Using Quantum ESPRESSO 7.5, we computed the band gaps of 15 crystals that contain sulfur at the PBE level. The results are listed in the table. The crystal structures used in these calculations had been relaxed beforehand with PBEsol. Unlike the other columns, the mean atomic mass does not result from the calculations and is obtained from the formula alone.

```json
[
  {"crystal": "Tl8Te3SeS4", "structure": "Cmm2", "mean atomic mass (u)": 139, "band gap (eV)": 0.00},
  {"crystal": "Cd4Te3S", "structure": "P-43m", "mean atomic mass (u)": 108, "band gap (eV)": 0.62},
  {"crystal": "LuS", "structure": "rock salt", "mean atomic mass (u)": 104, "band gap (eV)": 0.00},
  {"crystal": "In5Te3S2", "structure": "I4/mmm", "mean atomic mass (u)": 102, "band gap (eV)": 0.00},
  {"crystal": "La2SeSO", "structure": "Pmn2_1", "mean atomic mass (u)": 81, "band gap (eV)": 1.93},
  {"crystal": "Ge2TeS", "structure": "Cm", "mean atomic mass (u)": 76, "band gap (eV)": 0.43},
  {"crystal": "ZnCd2SeS2", "structure": "Imm2", "mean atomic mass (u)": 72, "band gap (eV)": 1.16},
  {"crystal": "Cu3BiS3", "structure": "R-3", "mean atomic mass (u)": 71, "band gap (eV)": 0.66},
  {"crystal": "Zn3Se2S", "structure": "I-4m2", "mean atomic mass (u)": 64, "band gap (eV)": 1.55},
  {"crystal": "NiCuSe2S2", "structure": "P2/m", "mean atomic mass (u)": 57, "band gap (eV)": 0.00},
  {"crystal": "ZrS2", "structure": "P2_1/c", "mean atomic mass (u)": 52, "band gap (eV)": 0.56},
  {"crystal": "Ni6SiS2", "structure": "I4mm", "mean atomic mass (u)": 49, "band gap (eV)": 0.00},
  {"crystal": "MgNi4S6", "structure": "R-3", "mean atomic mass (u)": 41, "band gap (eV)": 0.00},
  {"crystal": "Mg2SeS", "structure": "P-4m2", "mean atomic mass (u)": 40, "band gap (eV)": 2.85},
  {"crystal": "Mg3CuS4", "structure": "P-6m2", "mean atomic mass (u)": 33, "band gap (eV)": 0.00}
]
```

Separating the 6 crystals that contain selenium from the rest gives mean values of the band gap of 1.25 eV and 0.25 eV, respectively. No systematic correlation between the mean atomic mass and the band gap is apparent in these data.